Calculated elastic constant C44, transverse speed of sound and elastic constant C13 of crystals that contain nitrogen

We calculated the elastic constant C44, transverse speed of sound and elastic constant C13 for 7 crystals that contain nitrogen using r2SCAN in the unnamed code, and the results are gathered in the table.

| crystal | structure | C44 (GPa) | transverse speed of sound (km/s) | C13 (GPa) |
|---|---|---|---|---|
| Sc2AlN3 | P4/mmm | 200.1 | 6.46 | 131.29 |
| MgSiN2 | I-42d | 182.4 | 5.82 | 161.08 |
| Ta3VN4 | P-6m2 | 240.3 | 4.40 | 143.34 |
| Ge3N4 | P6_3/m | 72.5 | 4.09 | 97.49 |
| HfNbN2 | P-6m2 | 141.9 | 3.95 | 148.78 |
| Mn2FeC6N6 | P-31m | 51.5 | 3.43 | 65.34 |
| CdWN2 | P6_3/mmc | 40.0 | 2.72 | 107.03 |

As a rough rule in this set, the higher the transverse speed of sound, the higher the elastic constant C44, with some pairs breaking the pattern. A case that breaks the pattern is Sc2AlN3. Its transverse speed of sound of 6.46 km/s is higher than the 4.40 km/s of Ta3VN4, and yet its elastic constant C44, at 200.1 GPa, is lower than the 240.3 GPa of Ta3VN4.